Minimum direct gaps of crystals of four elements

The table below lists the minimum direct gaps of 6 crystals of four elements, calculated with PBEsol in GPAW 26.7.0. All structures were first relaxed with rVV10 and then used as they were. No calculation was needed for the mean atomic mass, which is given by the formula.

| crystal | minimum direct gap (eV) | mean atomic mass (u) |
|---|---|---|
| Pb4Te2SeS (Pm) | 0.57 | 149.4 |
| SnPb3Te2Se2 (Pm) | 0.29 | 144.2 |
| WMoTe2Se2 (P3m1) | 1.01 | 115.5 |
| GaInBN3 (Amm2) | 0.46 | 39.6 |
| AlB2AsN2 (Cm) | 1.34 | 25.3 |
| AlB2PN2 (Cm) | 1.49 | 17.9 |

At the top of the range in minimum direct gap sits AlB2PN2 with 1.49 eV, and at the bottom SnPb3Te2Se2 with 0.29 eV. In most cases, the crystal with the larger minimum direct gap has the lower mean atomic mass. An example that does not fit is Pb4Te2SeS, whose minimum direct gap (0.57 eV) is larger than that of SnPb3Te2Se2 (0.29 eV), although its mean atomic mass (149.4 u) is higher than that of SnPb3Te2Se2 (144.2 u). Splitting the table helps here: 3 crystals contain selenium, with a mean minimum direct gap of 0.62 eV, while the other crystals average 1.10 eV.

The calculations do not establish that all of these crystals can be made, and a few of them exist only on paper.